Results for crystals of four elements: degree of spin polarisation near the Fermi level and net spin moment per atom

Below are 7 crystals of four elements. Their degree of spin polarisation near the Fermi level and net spin moment per atom come from calculations with PBEsol, run in FLEUR. Before these calculations, each structure had been relaxed with PBE.

```
crystal             degree of spin polarisation (%)  net moment per atom (μB)
TiFe2BiO6 (R3)                                 20.2                     0.017
Ba2RuSnO6 (Fm-3m)                              86.2                     0.219
Ba2CoMoO6 (Fm-3m)                             100.0                     0.300
Mn2Al4GaNi (Pmmm)                              18.3                     0.588
RbMnCuN2 (P-4m2)                               79.9                     0.594
LaCrSbO (P4/nmm)                               30.7                     0.662
FeNi3PdPt3 (P-4m2)                             37.9                     0.776
```

The net spin moment per atom does not follow the degree of spin polarisation near the Fermi level in any obvious way. Neither one rises or falls with the other across the table. For the degree of spin polarisation near the Fermi level, the two ends of the range are Ba2CoMoO6 and Mn2Al4GaNi. Ba2CoMoO6 sits at the top with 100.0 %, and Mn2Al4GaNi sits at the bottom with 18.3 %.